### Calculated minimum direct gap and electron affinity of films that contain magnesium

This table lists the minimum direct gap and electron affinity of 15 films that contain magnesium. All values were calculated with r2SCAN in VASP. A note on structures. These were relaxed with PBEsol before the calculations here.

```
crystal           crystal structure                     film  minimum direct gap (eV)  electron affinity (eV)
Mg2ZnHg2Te5(010)                 Cm                    6.8 Å                      1.8                     3.6
Mg3Zn2O5(001)                  Immm                   22.5 Å                      1.9                     2.5
MgSnCS(11-20)                   R3m                    5.7 Å                      0.5                     3.3
CaMgSi(010)                    Pnma                   11.0 Å                      0.4                     3.2
MgSiAs2(110)                  I-42d                   12.6 Å                      1.2                     4.3
MgS(001)                  rock salt                    7.8 Å                      4.0                     2.4
MgS2(11-20)                    R-3m                    9.8 Å                      1.6                     3.7
MgTe(10-10)                wurtzite                    4.0 Å                      3.5                     2.6
Mg3Se2S(100)                  I-4m2                    8.3 Å                      3.5                     3.1
MgSnS2(001)                       –  10 Å, Sn at the surface                      0.9                     3.6
Mg3P2(11-20)                  P-3m1                    8.3 Å                      1.4                     3.1
Mg3Te2S(11-20)                 P3m1                   10.9 Å                      2.9                     3.1
MgO(10-10)                 wurtzite                   17.2 Å                      3.7                     2.1
MgGeO3(0001)                    R-3                   18.3 Å                      4.7                     1.6
MgZn2Cd2Te5(010)               Imm2                    4.5 Å                      2.5                     3.1
```

The minimum direct gap and the electron affinity tend to move in opposite directions in this table. A crystal with a larger minimum direct gap will most often have a smaller electron affinity. A few may break the pattern. The trend does not hold for every pair. Compare MgS2(11-20) with CaMgSi(010). The minimum direct gap of MgS2(11-20) is 1.6 eV, that of CaMgSi(010) is 0.4 eV. But the electron affinity of MgS2(11-20) is larger, at 3.7 eV against 3.2 eV. Another exception is Mg3Se2S(100) compared with Mg3Zn2O5(001). The minimum direct gap of Mg3Se2S(100) is larger (3.5 eV vs. 1.9 eV). Its electron affinity, however, is larger (3.1 eV vs. 2.5 eV).